Below are calculated minimum optical phonon frequency, volume per atom and density for 6 crystals that contain hydrogen. The calculations used r2SCAN+rVV10 and ran in the unnamed plane-wave code. No calculation went into the mean atomic mass. The formula determines it.

```
crystal    structure  min. optical phonon at Γ (cm⁻¹)  volume per atom (Å³)  mean atomic mass (u)  density (g/cm³)
CoPbH3          Cmcm                           −45.61                  11.1                  53.8              8.0
SiHCl2        P2_1/c                            32.45                  22.6                  25.0              1.8
H2C6S2I2O        P-1                            36.31                  16.6                  31.4              3.1
RbKAl2H8        Cmmm                            40.29                  11.8                  15.5              2.2
LiH3CO3       Pna2_1                            43.75                   9.2                   8.7              1.6
CaH2        fluorite                           696.02                  13.1                  14.0              1.8
```

CaH2 has the highest minimum optical phonon frequency in the table, at 696.02 cm⁻¹. CoPbH3 has the lowest, at −45.61 cm⁻¹. In most cases, the crystal with the higher mean atomic mass has the lower minimum optical phonon frequency. The tendency does not hold for H2C6S2I2O and SiHCl2. With 31.4 u against 25.0 u, H2C6S2I2O has the higher mean atomic mass, but with 36.31 cm⁻¹ against 32.45 cm⁻¹, its minimum optical phonon frequency is higher. Not every frequency in the table is a real one. The negative entries are imaginary frequencies. They signal that the structure is not stable in this arrangement.